Table of maximum atomic spin moment, bulk modulus and elastic constant C44 for crystals of space group Fm-3m

For 7 crystals of space group Fm-3m, the maximum atomic spin moment, bulk modulus and elastic constant C44 were computed with r2SCAN using VASP 6.6.1, and the results are given in the table.

```
crystal    max. spin moment of an atom (μB)  bulk modulus (GPa)  C44 (GPa)
HfTiBr6                                1.54                34.2       12.9
Ba2AlOsO6                              2.00               180.9      129.9
Ba2GaOsO6                              2.03               173.8      111.5
Ba2InOsO6                              2.09               161.0       80.5
K2ReBr6                                2.52                15.4        9.9
Sr2FeRuO6                              4.04               171.9       92.0
Ba2MnTeO6                              4.50               130.9       84.8
```

The highest elastic constant C44 belongs to Ba2AlOsO6 (129.9 GPa), the lowest to K2ReBr6 (9.9 GPa). Crystals with a higher bulk modulus generally have a higher elastic constant C44 as well. Compared with Ba2MnTeO6, Ba2InOsO6 has a higher bulk modulus (161.0 GPa versus 130.9 GPa) but a lower elastic constant C44 (80.5 GPa versus 84.8 GPa), contrary to the general pattern. For the series Ba2AlOsO6 129.9 GPa, Ba2GaOsO6 111.5 GPa, Ba2InOsO6 80.5 GPa, whose members differ only in one element taken from successive periods of the same group, the elastic constant C44 decreases at every step.